The table lists the density and lattice parameter a of 7 crystals with the rock-salt structure, calculated with LDA+SOC in the unnamed plane-wave code.

```json
[
  {"crystal": "CdS", "density (g/cm³)": 6.3, "a (Å)": 5.34},
  {"crystal": "LaS", "density (g/cm³)": 5.9, "a (Å)": 5.77},
  {"crystal": "LaSe", "density (g/cm³)": 6.8, "a (Å)": 5.98},
  {"crystal": "SnSb", "density (g/cm³)": 7.2, "a (Å)": 6.04},
  {"crystal": "InTe", "density (g/cm³)": 7.1, "a (Å)": 6.11},
  {"crystal": "LaBi", "density (g/cm³)": 8.5, "a (Å)": 6.49},
  {"crystal": "KI", "density (g/cm³)": 3.5, "a (Å)": 6.83}
]
```

Of all entries, KI has the largest lattice parameter a (6.83 Å) and CdS the smallest (5.34 Å). In this table, lattice parameter a and density show no clear relation.